## Crystals of space group Cm that contain sulfur and their density, mean nearest-neighbour distance and formation energy

So far, 17 crystals of space group Cm that contain sulfur have been calculated with PBE+D3(BJ) in the unnamed code, and their density, mean nearest-neighbour distance and formation energy are listed in the table. Unlike the other columns, the mean atomic mass comes from the formula and not from the calculations.

| crystal | density (g/cm³) | mean atomic mass (u) | mean nearest-neighbour distance (Å) | formation energy (eV/atom) |
|---|---|---|---|---|
| BiSb3Te5S | 6.77 | 124.43 | 2.83 | -0.123 |
| BiSb3Te3Se2S | 6.51 | 114.71 | 2.75 | -0.159 |
| In6Se5S | 5.36 | 92.99 | 2.63 | -0.496 |
| GeSn2Se5S | 5.67 | 81.89 | 2.61 | -0.312 |
| ZrHf3TeSe3S4 | 6.52 | 93.29 | 2.60 | -1.441 |
| In2SeS | 5.08 | 85.17 | 2.57 | -0.535 |
| ScNb2InSe4S4 | 4.96 | 65.81 | 2.51 | -0.934 |
| TiVW2Te3S5 | 7.11 | 84.13 | 2.46 | -0.718 |
| V2W2Te3S5 | 7.26 | 84.39 | 2.44 | -0.658 |
| PtSeS | 9.08 | 102.04 | 2.44 | -0.416 |
| TaNbWS6 | 6.61 | 72.23 | 2.43 | -1.113 |
| As2SeS2 | 4.56 | 58.59 | 2.43 | -0.176 |
| ReMoSe2S2 | 7.65 | 84.04 | 2.43 | -0.566 |
| NbWMo2S8 | 5.71 | 60.43 | 2.41 | -1.037 |
| W2MoS6 | 6.98 | 72.89 | 2.40 | -0.980 |
| Re2WMo2S10 | 6.82 | 71.25 | 2.38 | -0.783 |
| VWMo2SO7 | 6.48 | 47.56 | 2.03 | -1.785 |

With some exceptions, the crystals whose mean nearest-neighbour distance is larger also show a higher mean atomic mass. The trend does not hold for GeSn2Se5S and PtSeS. Although GeSn2Se5S has the larger mean nearest-neighbour distance (2.61 Å against 2.44 Å), its mean atomic mass is lower: 81.89 u against 102.04 u. Similar mean nearest-neighbour distances do not mean similar mean atomic masses, as PtSeS and As2SeS2 show with 2.44 Å and 2.43 Å against 102.04 u and 58.59 u.